### Computed bulk modulus, shear modulus and minimum optical phonon frequency of crystals of space group Pc

Below are 13 crystals of space group Pc. Their bulk modulus, shear modulus and minimum optical phonon frequency come from calculations with PET-MAD-S 1.6, run in UPET.

| crystal | bulk modulus (GPa) | shear modulus (GPa) | min. optical phonon at Γ (cm⁻¹) |
|---|---|---|---|
| HfTiTe4 | 63 | 25.3 | 49.1 |
| ZrWTe4 | 72 | 20.9 | 27.2 |
| HfTiSe4 | 86 | 36.2 | 63.9 |
| ZrWSe4 | 90 | 32.0 | 47.1 |
| WSnO5 | 93 | 47.3 | 26.4 |
| HfWSe4 | 95 | 36.2 | 47.6 |
| ZnPdP4 | 96 | 52.5 | 57.5 |
| HfWS4 | 113 | 43.2 | 68.3 |
| WPbO5 | 124 | 49.8 | 43.0 |
| Ta2PN2Cl | 151 | 61.9 | 85.0 |
| TaNbAs2 | 157 | 91.7 | 103.4 |
| ZrWN2O2 | 185 | 94.0 | 124.4 |
| HfWO4 | 226 | 90.8 | 116.2 |

For most crystals here, the bulk modulus and the minimum optical phonon frequency change in the same direction. A higher bulk modulus usually comes with a higher minimum optical phonon frequency. Not every pair fits. Compare WPbO5 (bulk modulus 124 GPa, minimum optical phonon frequency 43.0 cm⁻¹) with HfTiSe4 (bulk modulus 86 GPa, minimum optical phonon frequency 63.9 cm⁻¹). The bulk modulus is higher for WPbO5, and yet the minimum optical phonon frequency is lower.